UPET calculations at the PET-OMAD-S level gave the mean nearest-neighbour distance and Debye temperature of 19 crystals that contain cadmium shown in the table.

| crystal | mean nearest-neighbour distance (Å) | elastic Debye temperature (K) |
|---|---|---|
| CdSiN2 (P3m1) | 1.83 | 493.4 |
| CdSnN2 (R3m) | 2.09 | 317.1 |
| Ti3CdC (Pm-3m) | 2.27 | 529.7 |
| ZnCd3P8 (C222) | 2.32 | 306.3 |
| CaCdF4 (P4/mmm) | 2.34 | 376.9 |
| Zn4Cd2Hg2P4BrCl3 (Fmm2) | 2.40 | 194.0 |
| ZnCd4S5 (Cm) | 2.44 | 236.4 |
| Cd2SiSnAs4 (Aem2) | 2.45 | 239.3 |
| ZnBeCdTe3 (Cc) | 2.53 | 215.1 |
| Zn3CdTe2Se2 (Cmm2) | 2.53 | 218.2 |
| Cd4Se3S (P-4m2) | 2.60 | 184.6 |
| CdHgTeS (Pmm2) | 2.62 | 150.3 |
| Cd6TeSe5 (R3) | 2.65 | 170.5 |
| Mg2Cd4Te3Se3 (P3m1) | 2.67 | 171.6 |
| Cd8Cu3Pt (Pm-3m) | 2.68 | 162.4 |
| Mg7CdSi4 (P-43m) | 2.73 | 456.6 |
| Cd2Si (antifluorite) | 2.76 | 184.1 |
| CdSnTeSe (P4/mmm) | 2.92 | 211.5 |
| Ba3ZnCd2 (P-3m1) | 3.54 | 157.4 |

The Debye temperature ranges from 150.3 K for CdHgTeS to 529.7 K for Ti3CdC. A higher Debye temperature usually goes together with a smaller mean nearest-neighbour distance in this table.

Mg7CdSi4 has a higher Debye temperature than Zn4Cd2Hg2P4BrCl3 (456.6 K against 194.0 K), but its mean nearest-neighbour distance is larger (2.73 Å against 2.40 Å). Separating the 6 crystals that contain tellurium from the others gives mean Debye temperatures of 189.5 K and 295.2 K, respectively.